I ran optB88-vdW calculations in CP2K for 6 crystals that contain boron, and the table below gives the effective electron mass and minimum direct gap that came out of them. The crystal structures themselves had been relaxed beforehand with PBE+D3(BJ).

| crystal | structure | electron mass (mₑ) | minimum direct gap (eV) |
|---|---|---|---|
| AlB3N4 | Pmm2 | 0.88 | 3.0 |
| Al2BAsN4 | Cm | 1.14 | 1.9 |
| AlGa2B3N6 | Amm2 | 0.53 | 2.3 |
| Al2GaBN4 | Cm | 0.38 | 3.1 |
| ScAl2BN4 | Cm | 1.47 | 2.1 |
| Al2InBN4 | Cm | 0.33 | 1.7 |

In this set of crystals, knowing the minimum direct gap tells you little about the effective electron mass.